Gathered in the table are 8 point defects in crystals that contain indium, together with their distance to the site's neighbours, maximum gap near the Fermi level and substitution energy as calculated with the unnamed code using PBEsol.

```
crystal     crystal structure                                                                defect  mean distance to neighbours (Å)  max. gap near the Fermi level (eV)  substitution energy (eV)
InP               zinc blende                                            Ru-doped, cell of 32 atoms                             2.26                                 0.4                       1.6
Ga3InP4                  Amm2                                            Cd-doped, cell of 32 atoms                             2.47                                 0.9                       1.0
Ba2In2O5                 Ima2                                            Ge-doped, cell of 36 atoms                             1.99                                 0.9                       0.3
Mg2InAgTe4              I-42m                                            Sc-doped, cell of 40 atoms                             2.77                                 1.3                      -1.5
Sc3Ga2InN6                 Cm                                            Hg-doped, cell of 48 atoms                             2.37                                 1.3                       3.1
In2Ag3BiO6               C2/m                                            Ti-doped, cell of 36 atoms                             2.00                                 1.8                      -3.1
ScInN2                   R-3m  Mg-doped, +1.6% biaxial strain in the (0001) plane, cell of 28 atoms                             2.32                                 1.9                      -1.0
In2Si2O7                 C2/m                                            Zr-doped, cell of 44 atoms                             2.10                                 2.9                      -3.6
```

Taken together, the entries show the substitution energy falling as the maximum gap near the Fermi level grows in most cases, so that a larger maximum gap near the Fermi level mostly goes with a lower substitution energy. One pair that goes against it is Hg-doped Sc3Ga2InN6 and Cd-doped Ga3InP4. Although Hg-doped Sc3Ga2InN6 has the larger maximum gap near the Fermi level, 1.3 eV compared with 0.9 eV, its substitution energy of 3.1 eV is higher than the 1.0 eV of Cd-doped Ga3InP4. For the 3 crystals that contain oxygen, the mean substitution energy comes to -2.1 eV, and for the remaining crystals to 0.6 eV. The energies of the defects, all of which are neutral, are given for the exchange of atoms with the pure elements.